# Films with (0001) faces that contain zirconium: mean nearest-neighbour distance and surface energy

Below you'll find mean nearest-neighbour distance and surface energy of 7 films with (0001) faces that contain zirconium, as calculated with PET-MAD-S 1.6 in UPET.

```
crystal          crystal structure    film  mean nearest-neighbour distance (Å)  surface energy (J/m²)
Zr3N2(0001)                   R-3c   5.2 Å                                2.093                  2.578
ZrCu2P2(0001)                P-3m1   6.1 Å                                2.311                  0.861
Zr2HfS6(0001)                P-3m1   8.7 Å                                2.568                  0.744
Zr4HfSe10(0001)               R-3m  15.0 Å                                2.695                  0.611
ZrTi3(0001)               P6_3/mmc   7.0 Å                                2.842                  2.123
Zr(0001)                    P6/mmm  14.5 Å                                2.987                  2.286
Zr3Hf(0001)               P6_3/mmc   7.6 Å                                3.081                  1.883
```

The largest mean nearest-neighbour distance in the table belongs to Zr3Hf(0001) at 3.081 Å, and the smallest to Zr3N2(0001) at 2.093 Å. There's no obvious connection between mean nearest-neighbour distance and surface energy in these numbers.